## Crystals that contain scandium and their volume per atom, elastic constant C11 and density

This table holds the volume per atom, elastic constant C11 and density of 6 crystals that contain scandium. The numbers come from AM05 calculations run in Quantum ESPRESSO 7.5.

```
crystal           volume per atom (Å³)  C11 (GPa)  density (g/cm³)
ScSb (rock salt)                24.430      169.5            5.666
ScAs (rock salt)                19.845      213.2            5.015
ScSe (rock salt)                19.656      221.1            5.235
ScS (rock salt)                 17.045      267.2            3.752
LiScRhSb (F-43m)                16.077      169.6            7.141
ScN (rock salt)                 11.170      420.2            4.383
```

The elastic constant C11 spans from 169.5 GPa for ScSb to 420.2 GPa for ScN. Crystals with a higher density tend to have a lower elastic constant C11. Not all crystals follow it. ScSe has a higher density than ScAs, 5.235 g/cm³ versus 5.015 g/cm³. Its elastic constant C11, however, is higher: 221.1 GPa versus 213.2 GPa.